The mean nearest-neighbour distance and surface energy of films with (100) faces

Using UPET at the PET-OMAD-S level, we have calculated the mean nearest-neighbour distance and surface energy of 9 films with (100) faces, and the table below sets them side by side.

```
crystal        crystal structure   film  mean nearest-neighbour distance (Å)  surface energy (J/m²)
K2Na3Cl5(100)             I4/mmm  4.2 Å                               2.7412                   0.23
GePb2(100)                 I-4m2  7.0 Å                               2.7881                   0.43
SrSnP(100)                P4/nmm  8.6 Å                               2.6197                   0.70
ScAuGe(100)               P4/nmm  9.5 Å                               2.6755                   0.90
AuPd(100)                 P4/nmm  5.7 Å                               2.6927                   1.49
LaRu2As2(100)             I4/mmm  6.3 Å                               2.5509                   1.54
LuRu2Si2(100)             I4/mmm  8.3 Å                               2.4669                   2.32
CoMo2S4(100)                C2/m  5.6 Å                               2.1870                   2.67
TaNbN2(100)                 Imm2  7.3 Å                               2.1199                   2.97
```

The table suggests that the surface energy generally runs against the mean nearest-neighbour distance: crystals whose mean nearest-neighbour distance is larger mostly have a surface energy that is lower. AuPd(100) is one case that doesn't fit. Its mean nearest-neighbour distance of 2.6927 Å is larger than the 2.6197 Å of SrSnP(100). Its surface energy of 1.49 J/m² is higher than the 0.70 J/m² of SrSnP(100). The surface energy is highest for TaNbN2(100), where it reaches 2.97 J/m², and lowest for K2Na3Cl5(100), where it comes to 0.23 J/m².